**Isotopically pure lattice thermal conductivity at 300 K, minimum direct gap and lattice parameter c across crystals of space group Immm**

Using Quantum ESPRESSO with PBEsol, the isotopically pure lattice thermal conductivity at 300 K, minimum direct gap and lattice parameter c were calculated for 6 crystals of space group Immm, and the results are collected below.

```
crystal  lattice thermal conductivity at 300 K, single isotopes (W/(m K))  minimum direct gap (eV)   c (Å)
ScAl2N3                                                             17.41                      2.2  8.8546
Sc2AlN3                                                             12.73                      1.5  9.1461
K2PdS2                                                               3.36                      1.6  9.3041
Sc2InN3                                                             13.16                      1.6  9.5631
K2PdSe2                                                              2.31                      1.3  9.6333
ScIn2N3                                                             11.32                      1.4  9.6337
```

The isotopically pure lattice thermal conductivity at 300 K ranges from 2.31 W/(m K) for K2PdSe2 to 17.41 W/(m K) for ScAl2N3. As a rule, though not without exception, the crystals with a larger minimum direct gap also show a higher isotopically pure lattice thermal conductivity at 300 K. K2PdS2 and Sc2AlN3 run against this tendency. The minimum direct gap of K2PdS2 is larger (1.6 eV against 1.5 eV), yet its isotopically pure lattice thermal conductivity at 300 K is lower (3.36 W/(m K) against 12.73 W/(m K)).